So what we're looking at is distance to the site's neighbours and density of states near the Fermi level for 11 point defects in crystals that contain arsenic, all calculated with PBE in VASP 6.6.1.

\begin{tabular}{lrrrr}
\hline
crystal & crystal structure & defect & mean distance to neighbours (Å) & DOS within 0.4 eV of the Fermi level (states/eV per atom) \\
\hline
LuYBiAs & R3m & 25\% S & 2.987 & 0.225 \\
Al5InAs6 & P-3m1 & 5\% Pb & 2.946 & 0.317 \\
TiAlAs & Fdd2 & Ta-doped, +2.4\% biaxial strain in the (001) plane, cell of 24 atoms & 2.843 & 0.348 \\
CoPd2IrAs2 & Pmn2\_1 & 25\% Ni & 2.835 & 0.477 \\
CoAgAs4 & R-3m & 6.25\% Ge & 2.787 & 0.474 \\
TaSiAs & P4/nmm & 12.5\% Zr & 2.748 & 0.255 \\
TiAs & P6\_3/mmc & Sb-doped, cell of 32 atoms & 2.714 & 0.587 \\
Cu4SbAs & P4mm & Ga-doped, cell of 24 atoms & 2.678 & 0.329 \\
LaPd2As2 & I4/mmm & Au-doped, cell of 25 atoms & 2.657 & 0.385 \\
W2As3 & C2/m & 16.7\% Si & 2.566 & 0.420 \\
ZnSiAs2 & R3m & 25\% Ga & 2.489 & 0.191 \\
\hline
\end{tabular}

If you try to match distance to the site's neighbours against density of states near the Fermi level, nothing systematic comes out here.